**Formation energy and minimum optical phonon frequency for a set of crystals that contain copper: calculated values**

Calculations with PBEsol in the unnamed code were carried out for 12 crystals that contain copper. The table gives the resulting formation energy and minimum optical phonon frequency.

```
crystal           formation energy (eV/atom)  min. optical phonon at Γ (cm⁻¹)
NaCuH2O2 (C2)                         -0.969                               21
Cs2CuAuO2 (C2/m)                      -0.909                               30
AlCu2BS4 (I-4)                        -0.626                               90
ZnCuAgSnS4 (I-4)                      -0.439                               54
Al2CoCu (Cmme)                        -0.415                              109
Cu3PS4 (Pmn2_1)                       -0.335                               66
CuAgBr2 (R-3m)                        -0.270                              -27
InCuTe2 (P-4m2)                       -0.216                               45
CuAu2PS4 (I-4)                        -0.096                              -28
Ga3Cu2 (P-3m1)                        -0.069                               89
HfCu3 (P6_3/mmc)                       0.025                              -42
TaCuW2 (F-43m)                         0.245                              128
```

At the two ends of the range in minimum optical phonon frequency are HfCu3, with -42 cm⁻¹, and TaCuW2, with 128 cm⁻¹. In this table, the minimum optical phonon frequency shows no clear dependence on the formation energy.

A negative value among the phonon frequencies stands for an imaginary frequency. It follows that the structure is unstable in the form in which it was calculated.